The data set covers 8 crystals of space group P-42m. For each of them it gives the mean nearest-neighbour distance and band gap, calculated with PBEsol using SIESTA.

```
crystal    mean nearest-neighbour distance (Å)  band gap (eV)
LiVCu2S4                                  2.25           0.96
Mg3Cd3Sb4                                 2.88           0.00
Mg3Cd3P4                                  2.62           0.31
HfSn3O8                                   2.05           1.50
Si6SnPb                                   2.46           0.00
HfGe3O8                                   1.86           1.46
Ga4As2PN                                  2.20           0.00
Mg3Cd3As4                                 2.70           0.00
```

A larger band gap usually comes with a smaller mean nearest-neighbour distance in this table, with some exceptions. One exception is Mg3Cd3P4: its band gap is larger than that of Ga4As2PN (0.31 eV against 0.00 eV), yet its mean nearest-neighbour distance is larger, at 2.62 Å against 2.20 Å. The largest mean nearest-neighbour distance in the table belongs to Mg3Cd3Sb4, at 2.88 Å, and the smallest to HfGe3O8, at 1.86 Å.